Calculated band gap, energy above the bulk and mean nearest-neighbour distance for single layers

The band gap, energy above the bulk and mean nearest-neighbour distance shown here for 11 single layers were obtained by calculation, with PBE+D3(BJ) as the method and Quantum ESPRESSO as the program.

| crystal | band gap (eV) | energy above the bulk (J/m²) | mean nearest-neighbour distance (Å) |
|---|---|---|---|
| PbI2 | 2.59 | 0.200 | 3.243 |
| Al2TeSe | 1.58 | 0.294 | 2.550 |
| AgNO2 | 1.30 | 0.407 | 1.474 |
| In2S3 | 1.09 | 0.317 | 2.583 |
| Cd2PCl | 0.00 | 0.305 | 2.549 |
| InPN2 | 0.00 | 0.389 | 1.812 |
| HgPBr | 0.00 | 0.392 | 2.373 |
| CuTe | 0.00 | 0.604 | 2.590 |
| LaCI | 0.00 | 0.253 | 2.360 |
| LaGaTe3 | 0.00 | 0.467 | 2.815 |
| Sn4Te3SeS4 | 0.00 | 0.392 | 2.705 |

Knowing the band gap of a crystal in this table tells us little about its mean nearest-neighbour distance.